The table lists the minimum direct gaps of 7 crystals that contain gallium, calculated with MVS in VASP 6.6.1. Before these calculations, each structure was relaxed with r2SCAN. No calculation enters the mean atomic mass, which follows from the formula.

```
crystal             minimum direct gap (eV)  mean atomic mass (u)
Al2GaIn2P5 (R3m)                        2.2                 50.82
GaTlCu2S4 (I-42m)                       0.3                 66.18
Al2GaIn2Sb5 (R3m)                       1.2                 96.21
Al2GaIn2N5 (R3m)                        1.4                 42.34
Be2GaCuS4 (I-42m)                       3.0                 34.94
GaInAg2S4 (I-42m)                       1.4                 66.07
Al2Ga2SbAs3 (Amm2)                      1.3                 67.49
```

As a rule, a higher mean atomic mass goes with a smaller minimum direct gap in this table. One exception: Al2GaIn2P5 has a higher mean atomic mass than Al2GaIn2N5 (50.82 u against 42.34 u), while its minimum direct gap is larger (2.2 eV against 1.4 eV). GaTlCu2S4 and GaInAg2S4 have nearly the same mean atomic mass (66.18 u and 66.07 u) but clearly different minimum direct gap: 0.3 eV against 1.4 eV.